Using VASP with PBE, the minimum optical phonon frequency, volume per atom and maximum zone-centre phonon frequency without LO shift were calculated for 8 crystals that contain nitrogen. The table shows the results.

```
crystal    structure  min. optical phonon at Γ (cm⁻¹)  volume per atom (Å³)  max. phonon at Γ, no LO shift (cm⁻¹)
In3BN4            Pm                           -484.3                13.303                               1003.91
ZrMoN2         P-3m1                            168.9                11.182                                539.77
TaMoN2         P-3m1                            163.3                10.509                                575.65
Pb3SbN         Pm-3m                           -201.8                26.724                                 71.79
HgSiSbN         P3m1                             37.5                22.269                                817.50
Si5PbN8         R-3m                            120.7                 9.611                                856.49
Ga3InN4        P-43m                            146.3                12.773                                630.40
Y2Sc2InN5     I4/mmm                             95.7                13.225                                621.85
```

Of all the crystals listed, Pb3SbN has the largest volume per atom (26.724 Å³) and Si5PbN8 the smallest (9.611 Å³). On the whole, the volume per atom is smaller where the minimum optical phonon frequency is higher. Compare ZrMoN2 with Si5PbN8. The minimum optical phonon frequency of ZrMoN2 is higher (168.9 cm⁻¹ against 120.7 cm⁻¹), while its volume per atom is larger (11.182 Å³ against 9.611 Å³). In the table above, a negative phonon frequency stands for an imaginary one, and an imaginary frequency means that the structure is not stable in this form.